Calculated band gap and ionisation energy of films that contain tellurium

For 7 films that contain tellurium, the band gap and ionisation energy were calculated in VASP with LDA, and the table collects the results.

| crystal | crystal structure | film | band gap (eV) | ionisation energy (eV) |
|---|---|---|---|---|
| Cd2TeS(11-20) | P3m1 | 4.3 Å | 2.248 | 5.95 |
| Zn5TeSe4(11-20) | R3m | 8.0 Å | 1.763 | 5.68 |
| HgCdTe2(11-20) | P3m1 | 9.1 Å | 1.148 | 5.36 |
| ZnTe(110) | zinc blende | 8.5 Å | 1.828 | 5.32 |
| Zn5TeS4(100) | I-4m2 | 5.8 Å | 1.146 | 5.16 |
| Pb3TeSeS(11-20) | P3m1 | 6.4 Å | 0.409 | 4.70 |
| Y4Te4SeS(100) | Imm2 | 8.9 Å | 0.450 | 4.34 |

At the top of the range in ionisation energy stood Cd2TeS(11-20) with 5.95 eV, and at the bottom Y4Te4SeS(100) with 4.34 eV. Crystals with a larger band gap mostly had a higher ionisation energy as well.

ZnTe(110) and Zn5TeSe4(11-20) went against this. ZnTe(110) had the larger band gap, 1.828 eV against 1.763 eV, but its ionisation energy, 5.32 eV, was lower than the 5.68 eV of Zn5TeSe4(11-20). For the crystals that contain selenium, 3 in all, the mean ionisation energy came to 4.91 eV. The others averaged 5.45 eV.